**Crystals that contain iron, band gap and maximum atomic spin moment from calculation**

The table lists the calculated band gap and maximum atomic spin moment of 10 crystals that contain iron, obtained with HSE06 in VASP 6.6.1. Before these calculations, the structures were relaxed with r2SCAN. The mean atomic mass follows directly from the composition and is not a result of the calculations.

```
crystal	structure	band gap (eV)	max. spin moment of an atom (μB)	mean atomic mass (u)
BaFeO3	cubic perovskite	0.00	3.77	48
TiFeCu2Se4	I-42m	1.57	3.51	68
RbFeBr4	P4/mmm	1.72	3.92	77
Ti2FeNiO6	R3	1.94	3.68	31
LiHf2FeO6	Amm2	2.58	4.14	52
CaFeBrO2	C2/m	2.81	4.18	42
CaFeClO2	C2/m	2.83	4.18	33
CdFe2O4	I4_1/amd	2.93	4.21	41
FeBO3	R-3c	3.55	4.25	23
FeF2	rutile	3.76	3.73	31
```

Crystals with a larger band gap generally have a lower mean atomic mass. The tendency does not hold for CdFe2O4 and Ti2FeNiO6: the band gap of CdFe2O4 is larger (2.93 eV against 1.94 eV), while its mean atomic mass is higher (41 u against 31 u). RbFeBr4 and BaFeO3 also depart from the tendency: RbFeBr4 has the larger band gap (1.72 eV against 0.00 eV), yet its mean atomic mass is higher (77 u against 48 u).